Using FLEUR with LDA (VWN), the band gaps were calculated for 11 crystals that contain chlorine, and the results are collected below. The crystal structures had been relaxed beforehand with PBEsol. Unlike the other columns, the mean atomic mass is determined by the formula alone.

| crystal | mean atomic mass (u) | band gap (eV) |
|---|---|---|
| MgZr2N3Cl (P4/mmm) | 40.6 | 0.0 |
| K4Na4AsPCl2 (Pm) | 35.4 | 0.0 |
| Rb2AgSbCl6 (Fm-3m) | 61.3 | 1.0 |
| CsRbAgSbCl6 (F-43m) | 66.1 | 1.1 |
| Li2AuCl3 (P-3m1) | 52.9 | 1.3 |
| Cs2PdCl4 (P4/mmm) | 73.4 | 1.7 |
| CsRbSnCl6 (F-43m) | 61.1 | 2.4 |
| CdCl2 (Pnnm) | 61.1 | 2.4 |
| RbCl (CsCl type) | 60.5 | 4.7 |
| KCl (rock salt) | 37.3 | 4.8 |
| CaCl2 (Pnnm) | 37.0 | 5.2 |

Within this set, the mean atomic mass shows no consistent dependence on the band gap.

With LDA (VWN), calculated band gaps tend to fall below those obtained by measurement. Whether all of these crystals can be made is not addressed by calculations of this type, and some of them are purely hypothetical.